Calculated volume per atom and Fermi velocity for crystals with the antifluorite structure

Table lists 13 crystals with the antifluorite structure with volume per atom and Fermi velocity, calculated with r2SCAN in GPAW.

| crystal | volume per atom (Å³) | mean Fermi velocity (×10⁵ m/s) |
|---|---|---|
| Mg2Cd | 25.017 | 9.80 |
| Hg2Pt | 22.457 | 11.40 |
| Rh2P | 14.117 | 8.78 |
| In2Si | 25.012 | 9.11 |
| Li2Sn | 23.509 | 6.70 |
| Al2W | 18.759 | 4.19 |
| Cd2Au | 22.909 | 11.49 |
| Ga2Pt | 17.425 | 11.45 |
| Cd2Ge | 23.044 | 9.69 |
| Al2Ru | 16.544 | 7.93 |
| Al2Cu | 15.777 | 11.90 |
| Ga2Cu | 15.909 | 12.98 |
| In2Cu | 20.741 | 13.25 |

Volume per atom versus Fermi velocity: no discernible pattern. Fermi velocity is almost the same for Hg2Pt and Ga2Pt, 11.40 ×10⁵ m/s and 11.45 ×10⁵ m/s. Volume per atom differs clearly: 22.457 Å³ and 17.425 Å³. Mg2Cd has the largest volume per atom in the table, 25.017 Å³. Rh2P has the smallest, 14.117 Å³.